## Calculated density of states near the Fermi level, volume per atom and formation energy of crystals that contain lutetium

This table holds the density of states near the Fermi level, volume per atom and formation energy for 8 crystals that contain lutetium. None of it is measured: the numbers were computed with LDA, using GPAW 26.7.0.

\begin{tabular}{lrrrr}
\hline
crystal & structure & DOS within 0.2 eV of the Fermi level (states/eV per atom) & volume per atom (Å³) & formation energy (eV/atom) \\
\hline
LuRu2Sn & Heusler & 1.136 & 16.4 & -0.393 \\
LuCu4Pt & F-43m & 0.600 & 13.3 & -0.419 \\
LuNbSe4 & P-6m2 & 1.042 & 22.4 & -0.927 \\
LuZrHf2 & Pmm2 & 0.746 & 22.0 & 0.022 \\
LuHgSn & half-Heusler & 0.598 & 25.0 & -0.331 \\
LuPd2Sn & Heusler & 0.433 & 17.6 & -0.902 \\
LuAl2 & cubic Laves & 0.621 & 18.2 & -0.505 \\
LuIn3 & Cu3Au type & 0.419 & 22.1 & -0.421 \\
\hline
\end{tabular}

We see no clear connection between the volume per atom and the density of states near the Fermi level in these crystals. Of all the entries, LuHgSn has the largest volume per atom, at 25.0 Å³, and LuCu4Pt has the smallest, at 13.3 Å³. Although LuZrHf2 and LuIn3 are close in volume per atom (22.0 Å³ and 22.1 Å³), they are well apart in density of states near the Fermi level (0.746 states/eV per atom and 0.419 states/eV per atom).